We calculate the minimum direct gap and effective electron mass of 16 crystals that contain indium with r2SCAN in VASP and collect the values in the table below. Before these calculations, PBEsol relaxes the crystal structures. The formula alone fixes the mean atomic mass, so it is not a calculated result.

```
crystal      structure  minimum direct gap (eV)  electron mass (mₑ)  mean atomic mass (u)
ScInO3             R3c                    3.481                0.40                 41.55
RbInH8N4          P4/n                    3.149                0.42                 18.88
AlInBN3           P2_1                    2.988                0.38                 32.44
ScGa2InO6         P3m1                    2.597                0.27                 39.52
CaIn2Se4          Aem2                    1.957                0.24                 83.66
Sc3GaInN5           Cm                    1.842                0.47                 38.94
YInN2               Cm                    1.831                0.20                 57.94
Ba2NbInO6       P4/mmm                    1.761                0.46                 57.84
Y2Sc2InN5          R3m                    1.607                0.38                 45.26
AlIn2AsP2        I-4m2                    1.419                0.11                 65.58
Ga4InAsP4          R3m                    1.273                0.17                 59.25
Sc2InBN4            Cm                    1.269                0.21                 33.95
Sc2In3B3N8          Pm                    1.231                0.27                 36.18
GaInN2              Cm                    1.119                0.10                 53.14
Al6InSb5As2       Imm2                    1.102                0.17                 73.95
In3SbP2           Imm2                    0.386                0.05                 88.03
```

- The table shows a tendency for the effective electron mass to increase with the minimum direct gap.
- Compare ScGa2InO6 with Ba2NbInO6: ScGa2InO6 has the larger minimum direct gap (2.597 eV versus 1.761 eV) but the smaller effective electron mass (0.27 mₑ versus 0.46 mₑ).
- Nearly equal minimum direct gaps, 1.842 eV for Sc3GaInN5 and 1.831 eV for YInN2, come with effective electron masses that differ clearly, 0.47 mₑ and 0.20 mₑ.
- In3SbP2 shows the smallest minimum direct gap, 0.386 eV, and ScInO3 the largest, 3.481 eV.